# Crystals of space group I-4m2: volume per atom and density

For 12 crystals of space group I-4m2 we tabulate the volume per atom and density. These are computed results, obtained with r2SCAN+SOC using the unnamed plane-wave code. The mean atomic mass is simply read off from the formula of each crystal, not obtained from the calculations.

| crystal | mean atomic mass (u) | volume per atom (Å³) | density (g/cm³) |
|---|---|---|---|
| Au4GePb | 178.0 | 20.45 | 14.4 |
| ZnGaCuIr | 97.7 | 13.29 | 12.2 |
| TaAl2Ru | 84.0 | 15.10 | 9.2 |
| In2AuBiSe2 | 132.3 | 31.03 | 7.1 |
| NbAl2Ru | 62.0 | 15.15 | 6.8 |
| In2CuBiSe2 | 110.0 | 28.92 | 6.3 |
| ScGeBiTe4 | 119.6 | 31.92 | 6.2 |
| In2AgBiSe2 | 117.4 | 31.47 | 6.2 |
| LuScAs2O8 | 41.5 | 12.07 | 5.7 |
| In2CuSbSe2 | 95.5 | 27.94 | 5.7 |
| In2CuAsSe2 | 87.7 | 25.88 | 5.6 |
| LiIn2BiSe2 | 100.6 | 30.14 | 5.5 |

The volume per atom and the mean atomic mass tend to rise together: a larger volume per atom mostly goes with a higher mean atomic mass. The trend does not hold for LiIn2BiSe2 and Au4GePb. Although the volume per atom of LiIn2BiSe2 is larger (30.14 Å³ against 20.45 Å³), its mean atomic mass of 100.6 u is lower than the 178.0 u of Au4GePb. The largest volume per atom in the table belongs to ScGeBiTe4, at 31.92 Å³, and the smallest to LuScAs2O8, at 12.07 Å³. Some of these crystals exist only on paper, and calculations of this kind do not show whether all of them can be made.